The formation energy, mean nearest-neighbour distance and density of 17 crystals of space group C2 that contain sulfur appear in the table that follows. They come from calculations with PBEsol, carried out in Quantum ESPRESSO 7.5. The mean atomic mass is simply worked out from the formula, and so stands apart from the calculated values.

```
crystal       formation energy (eV/atom)  mean atomic mass (u)  mean nearest-neighbour distance (Å)  density (g/cm³)
Li6HS2Br                          -1.096                 18.67                                2.147              1.8
SiS2                              -0.526                 30.74                                2.137              2.0
Sc2Cu2SeS3                        -1.120                 49.02                                2.336              3.9
Zr2HfTiS6O2                       -1.712                 52.76                                2.200              4.1
ZrSnSe2S2                         -0.655                 72.00                                2.451              4.1
K2Hg3Sn2S8                        -0.553                 78.26                                2.492              4.7
Sc2BiSbS4                         -1.256                 68.61                                2.571              4.9
MgHgSnSe2S2                       -0.552                 80.81                                2.479              5.0
In2Cu2SeS3                        -0.489                 66.49                                2.344              5.1
ZnCu2GeSe2S2                      -0.408                 60.90                                2.292              5.1
Cd2SeS                            -0.588                 83.96                                2.556              5.3
CdCu2GeSe2S2                      -0.375                 66.77                                2.324              5.3
La4SeSO12                         -2.637                 47.70                                1.926              5.7
In2Cu2Te3S                        -0.268                 96.45                                2.442              5.9
Cd4Hg2Te4SeS                      -0.314                122.69                                2.696              6.4
Zn4Hg2Te4SeS                      -0.341                107.01                                2.540              6.5
In2Au2S3O3                        -0.541                 76.78                                2.085              7.3
```

The mean atomic mass and the mean nearest-neighbour distance broadly rise together: the crystals with a higher mean atomic mass are, for the most part, those with a larger mean nearest-neighbour distance. Compare In2Cu2Te3S with Sc2BiSbS4. The mean atomic mass of In2Cu2Te3S is higher (96.45 u against 68.61 u), while its mean nearest-neighbour distance is smaller (2.442 Å against 2.571 Å). Likewise, In2Au2S3O3 has a higher mean atomic mass than Sc2Cu2SeS3 (76.78 u and 49.02 u respectively), while its mean nearest-neighbour distance is smaller (2.085 Å and 2.336 Å). The mean nearest-neighbour distance is largest for Cd4Hg2Te4SeS (2.696 Å) and smallest for La4SeSO12 (1.926 Å).